Calculated volume per atom and density for 8 crystals of space group R-3m that contain carbon are tabulated here. Method: PET-OMat-S, program: UPET. The mean atomic mass is not a calculated result. It follows from the formula.

| crystal | mean atomic mass (u) | volume per atom (Å³) | density (g/cm³) |
|---|---|---|---|
| HgCN2 | 60.2 | 14.789 | 6.754 |
| Zr4CN3 | 52.4 | 12.385 | 7.021 |
| Hf3Al4C6 | 55.0 | 12.009 | 7.610 |
| Hf4CN3 | 96.0 | 11.890 | 13.407 |
| WMoC2 | 76.0 | 10.476 | 12.039 |
| NbVC2 | 42.0 | 10.250 | 6.799 |
| Ti4CN3 | 30.7 | 9.764 | 5.219 |
| V2Si3CN4 | 25.4 | 9.080 | 4.648 |

The density is highest for Hf4CN3 and lowest for V2Si3CN4, at 13.407 g/cm³ and 4.648 g/cm³. Crystals with a higher mean atomic mass mostly have a higher density.

Not every pair follows this. For HgCN2 the mean atomic mass is 60.2 u, for Zr4CN3 it is 52.4 u, yet the density of HgCN2, at 6.754 g/cm³, is lower than the 7.021 g/cm³ of Zr4CN3. Although the atoms of HgCN2 are heavier than those of Zr4CN3, each takes up 14.789 Å³ against 12.385 Å³. Since density is mean atomic mass divided by volume per atom, that is the full reason HgCN2 is less dense. Replacing one element by the next one down its group raises the density at every step: Ti4CN3 5.219 g/cm³, Zr4CN3 7.021 g/cm³, Hf4CN3 13.407 g/cm³.